Mean nearest-neighbour distance and density of crystals that contain lithium

For 14 crystals that contain lithium I calculated the mean nearest-neighbour distance and density with PBE, using Quantum ESPRESSO, and collected the results below. The mean atomic mass is simply taken from each formula and isn't part of the calculated results.

```
crystal        structure  mean atomic mass (u)  mean nearest-neighbour distance (Å)  density (g/cm³)
LiIr6P4            P-6m2                116.74                                2.401           13.634
LiTlSnSb2          P-4m2                114.71                                2.996            5.352
LiHgP       half-Heusler                 79.50                                2.667            6.778
LiAlTe2             R-3m                 72.28                                2.871            4.853
Na3Li3Bi2          P-6m2                 63.47                                3.013            3.933
LiAlAg2            Pm-3m                 62.42                                2.736            6.498
LiAlAg2           P4/mmm                 62.42                                2.744            6.524
LiBr           rock salt                 43.42                                2.755            3.448
NaLiBi2F12          R-3m                 42.24                                2.055            3.699
LiCo2S4           spinel                 36.15                                2.274            3.781
Li2FeOsN6            R-3                 34.40                                1.913            5.933
RbLiSO4             P6_3                 26.92                                1.779            2.843
LiCoF4            P2_1/c                 23.64                                1.927            3.489
Li2MgSiO4          P-3m1                 16.28                                1.815            2.433
```

There is a rough trend. A higher density usually comes with a higher mean atomic mass. This does not hold for LiAlAg2 (P4/mmm) and LiTlSnSb2, though: the density of LiAlAg2 (P4/mmm) is higher (6.524 g/cm³ compared with 5.352 g/cm³), yet its mean atomic mass is lower than that of LiTlSnSb2 (62.42 u compared with 114.71 u). Why is LiTlSnSb2 less dense than LiAlAg2 (P4/mmm) when its atoms are heavier? They take up more room, 35.588 Å³ per atom compared with 15.887 Å³. Since density is the mean atomic mass divided by the volume per atom, that is enough to explain it.

Measured volumes are usually a little smaller than those from PBE, so measured densities tend to be a bit higher. Keep in mind that some of these crystals exist only on paper. Calculations of this kind don't show which ones can be made.